**Calculated minimum direct gap, density and mean nearest-neighbour distance of crystals that contain aluminium**

For 12 crystals that contain aluminium, the table reports the minimum direct gap, density and mean nearest-neighbour distance as calculated with LAK in VASP 6.6.1. The calculations do not produce the mean atomic mass. The formula alone determines it.

| crystal | minimum direct gap (eV) | density (g/cm³) | mean atomic mass (u) | mean nearest-neighbour distance (Å) |
|---|---|---|---|---|
| AlIn3B2N6 (Cm) | 1.124 | 5.7 | 39.8 | 1.75 |
| AlHO2 (Pa-3) | 6.659 | 3.7 | 15.0 | 1.38 |
| YAlN2 (P3m1) | 3.125 | 4.1 | 36.0 | 1.99 |
| Al2GaInSe6 (R3) | 0.949 | 5.2 | 71.2 | 2.57 |
| GaAlN2 (R-3m) | 3.812 | 5.8 | 31.2 | 2.06 |
| AlIn2AsP2 (P3m1) | 1.339 | 4.3 | 65.6 | 2.50 |
| GaAlAs2 (R3m) | 1.269 | 4.2 | 61.6 | 2.49 |
| LuYAl2O6 (R32) | 6.039 | 6.8 | 41.4 | 1.96 |
| AlIn4As5 (R3m) | 0.572 | 5.0 | 86.1 | 2.62 |
| AlSb (zinc blende) | 1.907 | 4.0 | 74.4 | 2.71 |
| GaAlP2 (R3m) | 1.675 | 3.1 | 39.7 | 2.31 |
| AlGaIn2As4 (P3m1) | 0.515 | 4.8 | 78.3 | 2.56 |

The mean nearest-neighbour distance ranges from 1.38 Å for AlHO2 to 2.71 Å for AlSb. The table shows a tendency for the mean nearest-neighbour distance to be larger when the mean atomic mass is higher. AlIn3B2N6 runs against this trend. Its mean atomic mass is higher than that of GaAlN2 (39.8 u against 31.2 u), yet its mean nearest-neighbour distance is smaller (1.75 Å against 2.06 Å). Likewise, LuYAl2O6 has a higher mean atomic mass than GaAlP2 (41.4 u against 39.7 u) and still a smaller mean nearest-neighbour distance (1.96 Å against 2.31 Å). AlIn3B2N6 and GaAlP2 have nearly the same mean atomic mass (39.8 u and 39.7 u) but clearly different mean nearest-neighbour distances (1.75 Å and 2.31 Å).